Below you'll find 8 nitrogen interstitials with their density of states near the Fermi level and maximum shift of a host atom. These are calculated values. The method was PBEsol, run in VASP.

| crystal | crystal structure | defect | DOS within 0.4 eV of the Fermi level (states/eV per atom) | max. shift of a host atom (Å) |
|---|---|---|---|---|
| LiHg | R-3m | N interstitial, cell of 33 atoms | 0.30 | 0.79 |
| TaVN | P4/nmm | N interstitial, cell of 25 atoms | 0.44 | 0.30 |
| Ti | fcc | N interstitial, cell of 28 atoms | 1.49 | 0.05 |
| Ni3N | P6_322 | N interstitial, cell of 25 atoms | 0.60 | 0.12 |
| Mg4InSb | R-3m | N interstitial, cell of 25 atoms | 0.24 | 2.06 |
| Rh | fcc | N interstitial, cell of 28 atoms | 1.32 | 0.10 |
| CoPd | R-3m | N interstitial, cell of 33 atoms | 1.18 | 0.14 |
| Al | hcp | N interstitial, cell of 37 atoms | 0.39 | 0.17 |

- Crystals with a higher density of states near the Fermi level mostly have a smaller maximum shift of a host atom. It is a tendency, not a strict rule.
- The N interstitial in TaVN is one case that doesn't fit. Its density of states near the Fermi level of 0.44 states/eV per atom is higher than the 0.39 states/eV per atom of the N interstitial in Al. Its maximum shift of a host atom of 0.30 Å is larger than the 0.17 Å of the N interstitial in Al.
- The N interstitial in Mg4InSb comes out with the largest maximum shift of a host atom, 2.06 Å. At the other end is the N interstitial in Ti, with 0.05 Å.